Calculated density, minimum direct gap and volume per atom of crystals that contain magnesium

For 8 crystals that contain magnesium, the density, minimum direct gap and volume per atom were calculated with r2SCAN+rVV10, using VASP, and the results are collected in the table. No calculation enters the mean atomic mass, which follows from the composition given by each formula.

```
crystal    structure  mean atomic mass (u)  density (g/cm³)  minimum direct gap (eV)  volume per atom (Å³)
MgCd2O3        P-3m1                    50            6.986                      1.2                  11.8
MgPbSe2           Cm                    97            6.004                      1.3                  26.9
MgGeSn2N4         C2                    49            5.598                      1.3                  14.5
MgPb2S3         Immm                    89            6.347                      1.6                  23.3
MgZrN2          R-3m                    36            5.233                      2.5                  11.4
MgSe       rock salt                    52            4.240                      3.5                  20.2
MgI2            R-3m                    93            4.472                      4.2                  34.4
MgO        rock salt                    20            3.648                      5.7                   9.2
```

As a rule, where the density is higher, the minimum direct gap is smaller. The density of MgPb2S3 is higher than that of MgGeSn2N4, 6.347 g/cm³ compared with 5.598 g/cm³, and still its minimum direct gap is larger: 1.6 eV for MgPb2S3, 1.3 eV for MgGeSn2N4. Of all crystals in the table, MgO has the largest minimum direct gap, at 5.7 eV, and MgCd2O3 the smallest, at 1.2 eV.